Crystals that contain indium: band gaps

Below are 10 crystals that contain indium. Their band gaps were calculated using PBE as implemented in VASP 6.6.1. The crystal structures had been relaxed beforehand with PBEsol. The mean atomic mass follows from the formula alone and needs no calculation.

```
crystal       structure  mean atomic mass (u)  band gap (eV)
In2AuSb3           Imm2                 132.0           0.00
Zr2InNiAu          Cmmm                 110.6           0.00
ScAlGa2In2N6         Cm                  43.8           1.36
AlInBN3            P2_1                  32.4           2.41
GaInSe3             R32                  84.3           0.00
YSc2InN4           Pmm2                  43.7           0.74
InNiCu             P3m1                  79.0           0.00
InMo3Se3         P6_3/m                  91.4           0.00
NaLiIn4Ag2S8         C2                  60.1           1.21
Sc2AlInN4          R-3m                  36.0           1.38
```

The 3 crystals that contain aluminium have a mean band gap of 1.72 eV, against 0.28 eV for the rest. Crystals with a larger band gap tend to have a lower mean atomic mass. The tendency does not hold for ScAlGa2In2N6 against YSc2InN4: the band gap is larger for ScAlGa2In2N6 (1.36 eV against 0.74 eV), whereas its mean atomic mass is higher (43.8 u against 43.7 u).